For 7 crystals that contain carbon, the c-axis Drude plasma energy and basal-plane thermal expansion coefficient at 300 K were calculated with PBEsol using VASP, and the results are collected in the table below.

| crystal | structure | c-axis Drude plasma energy (eV) | basal-plane thermal expansion coefficient at 300 K (×10⁻⁶/K) |
|---|---|---|---|
| ZrHfC2 | P4/mmm | 3.3 | 5.41 |
| WMoC2 | P-3m1 | 3.9 | 5.86 |
| TaMoC2 | P-3m1 | 4.8 | 8.11 |
| Hf2TaC3 | P-3m1 | 5.1 | 5.35 |
| HfTiCN | P4/mmm | 6.1 | 5.95 |
| TiTaCN | P4/mmm | 7.5 | 5.95 |
| ZrTaCN | P4/mmm | 8.0 | 5.48 |

The highest c-axis Drude plasma energy in the table belongs to ZrTaCN, at 8.0 eV, and the lowest to ZrHfC2, at 3.3 eV. Sorting by c-axis Drude plasma energy does not bring the basal-plane thermal expansion coefficient at 300 K into any recognisable order.